### Crystals of space group P3_221: band gap and bulk modulus

For 7 crystals of space group P3_221, the band gap and bulk modulus were calculated with PBEsol, using GPAW. The results are gathered in the table below. We should keep in mind that the mean atomic mass is taken from the formula. It is not a calculated result.

```
crystal  mean atomic mass (u)  band gap (eV)  bulk modulus (GPa)
HgTe                      164           0.30                32.5
Te                        128           0.00                37.4
Se                         79           0.35                30.0
SiSe2                      62           1.41                27.8
S                          32           1.78                13.1
SiS2                       31           2.21                34.6
AlNO4                      17           5.52                77.1
```

Of all the crystals listed, AlNO4 has the highest bulk modulus, at 77.1 GPa. The lowest bulk modulus belongs to S, at 13.1 GPa. In this table the bulk modulus and the mean atomic mass show no clear relation to each other.

Measured band gaps are usually larger than those calculated with PBEsol.